Calculated maximum atomic spin moment and band gap for crystals that contain chlorine

The table below lists the maximum atomic spin moment and band gap of 16 crystals that contain chlorine, all calculated with r2SCAN in VASP. The crystal structures were relaxed beforehand with a different method, PBE.

```
crystal	max. spin moment of an atom (μB)	band gap (eV)
K3Mn2Cl7 (I4/mmm)	4.5	2.395
CoCl2 (I-42d)	2.6	1.401
Li6MnCl8 (Fm-3m)	4.5	3.518
MnH4BrClO2 (Cm)	4.6	3.194
Cr2PCl (P-4m2)	3.9	0.329
K2ReI4Cl2 (I4/mmm)	2.5	1.308
SmY2ClO4 (P4/mmm)	4.9	0.000
K2ReCl6 (Fm-3m)	2.5	1.782
Cs2MnAuCl6 (P-3m1)	4.4	0.000
Li6CoCl8 (Fm-3m)	2.6	0.000
Cs4VBiCl12 (P-3m1)	0.5	0.000
Rb2MnAuCl6 (P-3m1)	4.3	0.000
K2ReICl5 (I4mm)	2.5	1.699
K2ReBr3Cl3 (R3m)	2.5	1.742
Ni4HCl (P2/m)	0.7	0.000
K2ReI3Cl3 (Fmm2)	2.5	1.467
```

Of all the crystals listed, SmY2ClO4 has the largest maximum atomic spin moment and Cs4VBiCl12 the smallest maximum atomic spin moment: 4.9 μB and 0.5 μB, respectively. The maximum atomic spin moment and the band gap don't appear to be related in any obvious way here. The 5 crystals that contain manganese have a mean maximum atomic spin moment of 4.5 μB. The rest come to 2.5 μB. One caveat: these calculations say nothing about whether every crystal here can be made, and some are purely hypothetical.